**Table of maximum gap near the Fermi level and distance to the site's neighbours for mercury-doped crystals**

For this part of the report, 7 mercury-doped crystals were calculated with rev-vdW-DF2 in VASP, and their maximum gap near the Fermi level and distance to the site's neighbours are given in the table.

<table>
<tr><th>crystal</th><th>crystal structure</th><th>defect</th><th>max. gap near the Fermi level (eV)</th><th>mean distance to neighbours (Å)</th></tr>
<tr><td>Sc2Ge2Te5</td><td>P-3m1</td><td>Hg-doped, cell of 36 atoms</td><td>0.3</td><td>3.338</td></tr>
<tr><td>Sb2Te3</td><td>R-3m</td><td>Hg-doped, cell of 35 atoms</td><td>0.4</td><td>3.157</td></tr>
<tr><td>ScGe2SbTe5</td><td>P3m1</td><td>Hg-doped, cell of 36 atoms</td><td>0.4</td><td>3.131</td></tr>
<tr><td>Ge2Sb2Te5</td><td>P-3m1</td><td>Hg-doped, cell of 36 atoms</td><td>0.3</td><td>3.111</td></tr>
<tr><td>Sb2Se3</td><td>Pnma</td><td>Hg-doped, cell of 40 atoms</td><td>0.7</td><td>2.733</td></tr>
<tr><td>AgNO2</td><td>Imm2</td><td>Hg-doped, cell of 32 atoms</td><td>0.8</td><td>2.506</td></tr>
<tr><td>AlB3N4</td><td>Pm</td><td>Hg-doped, cell of 32 atoms</td><td>1.6</td><td>2.194</td></tr>
</table>

When the crystals were compared, those with a larger distance to the site's neighbours mostly had a smaller maximum gap near the Fermi level. The trend was broken by Hg-doped Sb2Te3 and Hg-doped Ge2Sb2Te5: although the distance to the site's neighbours of Hg-doped Sb2Te3 (3.157 Å) was larger than that of Hg-doped Ge2Sb2Te5 (3.111 Å), its maximum gap near the Fermi level (0.4 eV) was larger than that of Hg-doped Ge2Sb2Te5 (0.3 eV). Of all the crystals in the table, Hg-doped Sc2Ge2Te5 had the largest distance to the site's neighbours (3.338 Å), and Hg-doped AlB3N4 had the smallest distance to the site's neighbours (2.194 Å). The 4 crystals that contain tellurium had a mean distance to the site's neighbours of 3.184 Å, while the mean for the remaining crystals was 2.478 Å.